## Crystals of space group P4/nmm: calculated densities

For 19 crystals of space group P4/nmm I computed the densities with PBE+D3(BJ). The calculations were carried out in VASP 6.6.1, and the table summarizes the results. The mean atomic mass follows from the formula and does not depend on the calculations.

| crystal | density (g/cm³) | mean atomic mass (u) |
|---|---|---|
| CuI | 6.28 | 95.2 |
| CaHBr | 3.53 | 40.3 |
| GaN | 5.73 | 41.9 |
| BaSnF4 | 5.24 | 55.3 |
| PbO | 9.18 | 111.6 |
| BiP | 8.49 | 120.0 |
| BaMgAsF | 4.62 | 63.9 |
| ZrGeTe | 7.64 | 97.2 |
| SrCu2Sb2 | 6.96 | 91.6 |
| InSb | 7.22 | 118.3 |
| LaAgSb2 | 7.95 | 122.6 |
| GaReSi | 11.60 | 94.7 |
| PbS | 7.33 | 119.6 |
| ZrSiTe | 6.59 | 82.3 |
| BiClO | 7.72 | 86.8 |
| ZrSiS | 5.06 | 50.5 |
| HgTe | 9.49 | 164.1 |
| LaCuSb2 | 7.71 | 111.5 |
| BaMgPF | 4.02 | 52.9 |

I find the highest density for GaReSi (11.60 g/cm³) and the lowest density for CaHBr (3.53 g/cm³). I observe a general tendency for the mean atomic mass to be higher in crystals whose density is higher, with some exceptions. An exception is GaReSi: its density of 11.60 g/cm³ is higher than that of PbS (7.33 g/cm³), but its mean atomic mass is lower, 94.7 u compared with 119.6 u. Despite its heavier atoms, PbS has the lower density, because its atoms take up more room than those of GaReSi (27.1 Å³ against 13.6 Å³ per atom). Of the crystals in the table, 3 contain barium. Their density averages 4.63 g/cm³, against 7.41 g/cm³ for all others.